### Calculated maximum zone-centre phonon frequency without LO shift, density and shear modulus of crystals of space group Cmmm

Each row of the table corresponds to one of 11 crystals of space group Cmmm and gives its maximum zone-centre phonon frequency without LO shift, density and shear modulus. The values were calculated with SevenNet-0 using SevenNet 0.13.0.

| crystal | max. phonon at Γ, no LO shift (cm⁻¹) | density (g/cm³) | shear modulus (GPa) |
|---|---|---|---|
| Cr2SO9 | 807 | 3.3 | 86.3 |
| TiCrO4 | 661 | 4.3 | 68.5 |
| ScNbO4 | 743 | 4.5 | 75.8 |
| NbSeO | 466 | 6.2 | 45.7 |
| SnTeO4 | 649 | 6.3 | 58.3 |
| TiIrO4 | 712 | 7.7 | 68.6 |
| TaNbO4 | 601 | 7.7 | 69.2 |
| MnCu3 | 260 | 8.2 | 30.4 |
| Fe7CoPt8 | 191 | 15.1 | 59.5 |
| Fe7PdPt8 | 186 | 15.2 | 53.4 |
| NbW3 | 195 | 16.0 | 24.0 |

Of all entries, NbW3 has the highest density, at 16.0 g/cm³, while Cr2SO9 has the lowest density, at 3.3 g/cm³. In general, the density runs against the maximum zone-centre phonon frequency without LO shift: where the maximum zone-centre phonon frequency without LO shift is higher, the density is usually lower. One departure from this trend is TiIrO4: its maximum zone-centre phonon frequency without LO shift of 712 cm⁻¹ is higher than that of NbSeO (466 cm⁻¹), yet its density, 7.7 g/cm³, is higher than the 6.2 g/cm³ of NbSeO.